Volume per atom and density of crystals that contain bromine: calculated values

We calculated the volume per atom and density of 14 crystals that contain bromine with PET-OMAD-S+D3(BJ), running UPET, and the values are set out in the table below. The column with the mean atomic mass did not come from the calculations but from the formulas.

| crystal | structure | mean atomic mass (u) | volume per atom (Å³) | density (g/cm³) |
|---|---|---|---|---|
| InBr | Cmcm | 97 | 28.58 | 5.658 |
| Cu4Br3Cl | P-43m | 66 | 20.19 | 5.442 |
| CsPbIBr2 | Amm2 | 125 | 41.61 | 5.003 |
| CsPbBr3 | cubic perovskite | 116 | 38.89 | 4.952 |
| Cu4BrCl3 | P-43m | 55 | 18.60 | 4.914 |
| Cs2Pb2Br3Cl3 | Fmmm | 103 | 36.51 | 4.667 |
| HfBr2F2 | Cmmm | 75 | 26.97 | 4.634 |
| Cs2Pb2Br3Cl3 | Cm | 103 | 36.79 | 4.632 |
| ScNbP2Br2 | Pm | 60 | 21.53 | 4.623 |
| Cs2GeSnBr3Cl3 | Pmmm | 80 | 31.77 | 4.198 |
| Sr2Ca2AsPBr2 | I4/mmm | 65 | 26.50 | 4.081 |
| TiBr2F2 | Cmmm | 49 | 23.26 | 3.508 |
| BrF3 | Cmc2_1 | 34 | 16.52 | 3.439 |
| Ca2BrCl3 | P-6m2 | 44 | 33.09 | 2.228 |

- The density ranged from 2.228 g/cm³ for Ca2BrCl3 to 5.658 g/cm³ for InBr.
- As a tendency, the density increased along with the mean atomic mass across the table.
- An exception was found in Cs2GeSnBr3Cl3 and Cu4BrCl3. Although the mean atomic mass was higher for Cs2GeSnBr3Cl3 (80 u) than for Cu4BrCl3 (55 u), the density of Cs2GeSnBr3Cl3 was lower: 4.198 g/cm³ against 4.914 g/cm³.
- Cs2GeSnBr3Cl3 turned out less dense than Cu4BrCl3 despite its heavier atoms, because they took up more room. The volumes per atom were 31.77 Å³ and 18.60 Å³, and since density is mass over volume per atom, this accounted for the result.